## How point defects in crystals that contain germanium compare in maximum atomic spin moment and maximum gap near the Fermi level

Here are 6 point defects in crystals that contain germanium with their maximum atomic spin moment and maximum gap near the Fermi level. Every value comes from a PBE calculation run in Quantum ESPRESSO. Before these calculations, the structures had been relaxed with PBEsol.

| crystal | crystal structure | defect | max. spin moment of an atom (μB) | max. gap near the Fermi level (eV) |
|---|---|---|---|---|
| Si2GeN4 | Cc | N vacancy (site 1 of 4), cell of 27 atoms | 0.1 | 1.07 |
| SiGeN2O | P2_1 | 25% F | 0.1 | 1.60 |
| ZrHfGe2O8 | I-4 | Bi-doped, cell of 24 atoms | 0.1 | 2.31 |
| GeSiC2 | R3m | C interstitial, cell of 29 atoms | 0.2 | 0.86 |
| SiGeS4 | I-4 | As-doped, cell of 30 atoms | 0.3 | 0.83 |
| Si3Ge3N8 | Pm | Ge vacancy (site 3 of 3), cell of 27 atoms | 0.7 | 2.44 |

The Ge vacancy in Si3Ge3N8 has the largest maximum gap near the Fermi level in the table, at 2.44 eV, and As-doped SiGeS4 the smallest, at 0.83 eV. There is no clear trend linking maximum gap near the Fermi level and maximum atomic spin moment among these crystals.